Films with (110) faces, calculated electron affinity and band gap

Listed below are 6 films with (110) faces with their electron affinity and band gap, as computed with PBE+D3(BJ) in SIESTA 5.4.2.

| crystal | crystal structure | film | electron affinity (eV) | band gap (eV) |
|---|---|---|---|---|
| Li2O(110) | antifluorite | 11.5 Å | 1.06 | 3.793 |
| AlP(110) | zinc blende | 3.9 Å | 3.66 | 2.195 |
| SnC(110) | zinc blende | 8.9 Å, H-capped | 2.69 | 1.830 |
| CaGeN2(110) | I-42d | 5.7 Å | 2.52 | 1.587 |
| InP(110) | zinc blende | 6.2 Å | 4.34 | 0.685 |
| Ba2AgSb(110) | Heusler | 14.8 Å | 2.15 | 0.208 |

The largest and smallest values of the electron affinity are those of InP(110) (4.34 eV) and Li2O(110) (1.06 eV). No clear relation between the electron affinity and the band gap is apparent in the table.